Calculated Fermi velocity and density of states near the Fermi level of crystals of two elements

For 9 crystals of two elements, the Fermi velocity and density of states near the Fermi level given here were calculated with PBEsol, using SIESTA. The structural parameters on which these values rest were obtained in an earlier relaxation with PBE. The column giving the mean atomic mass follows from the formula and therefore carries no computational uncertainty.

| crystal | structure | mean Fermi velocity (×10⁵ m/s) | DOS within 0.2 eV of the Fermi level (states/eV per atom) | mean atomic mass (u) |
|---|---|---|---|---|
| In2Au | R3m | 10.762 | 0.4 | 142.2 |
| MoC | WC type | 5.565 | 0.2 | 54.0 |
| NiRu | P4/nmm | 3.346 | 1.4 | 79.9 |
| Ca2N | R-3m | 4.978 | 0.3 | 31.4 |
| GaRu | CsCl type | 4.713 | 0.9 | 85.4 |
| NiMo | P4/nmm | 2.127 | 1.3 | 77.3 |
| TaC | WC type | 3.664 | 0.8 | 96.5 |
| Co3Ru | C2/m | 2.407 | 1.7 | 69.5 |
| NbPt2 | Immm | 5.903 | 0.6 | 161.0 |

Among the crystals listed, In2Au has the highest Fermi velocity, at 10.762 ×10⁵ m/s, and NiMo the lowest, at 2.127 ×10⁵ m/s. Crystals with a higher Fermi velocity tend, on the whole, to have a lower density of states near the Fermi level. An exception is In2Au compared with MoC: its Fermi velocity is higher, 10.762 ×10⁵ m/s against 5.565 ×10⁵ m/s, yet its density of states near the Fermi level, 0.4 states/eV per atom, is higher than the 0.2 states/eV per atom of MoC.